### Calculated electron affinity and minimum direct gap of films with (0001) faces

We calculate electron affinity and minimum direct gap for 13 films with (0001) faces with r2SCAN, using GPAW, and list them below.

| crystal | crystal structure | film | electron affinity (eV) | minimum direct gap (eV) |
|---|---|---|---|---|
| SiO2(0001) | P3_221 | 12.7 Å | 4.12 | 4.636 |
| GeO2(0001) | P3_221 | 11.4 Å | 4.37 | 4.566 |
| C(0001) | P6_3/mmc | 6.2 Å, H-capped | 0.58 | 2.974 |
| Si3N4(0001) | P6_3/m | 4.4 Å | 4.27 | 1.829 |
| In2O3(0001) | R-3c | 4.9 Å | 4.05 | 1.627 |
| Si2Ge2H(0001) | – | 13 Å, H-capped, H at the surface | 3.56 | 1.102 |
| Te(0001) | P3_121 | 6.0 Å | 5.52 | 0.986 |
| Na3Sb(0001) | P6_3/mmc | 4.8 Å | 1.81 | 0.986 |
| SiGe(0001) | P-6m2 | 19.3 Å, H-capped | 3.66 | 0.934 |
| Si2Ge2F(0001) | – | 13 Å, H-capped, F at the surface | 6.65 | 0.894 |
| Na3Bi(0001) | P6_3/mmc | 14.4 Å | 2.38 | 0.471 |
| Ge(0001) | P6_3/mmc | 13.2 Å, H-capped | 3.96 | 0.383 |
| Sn(0001) | P6_3/mmc | 11.4 Å, H-capped | 4.40 | 0.174 |

Sorted by electron affinity, the crystals show no clear pattern in minimum direct gap.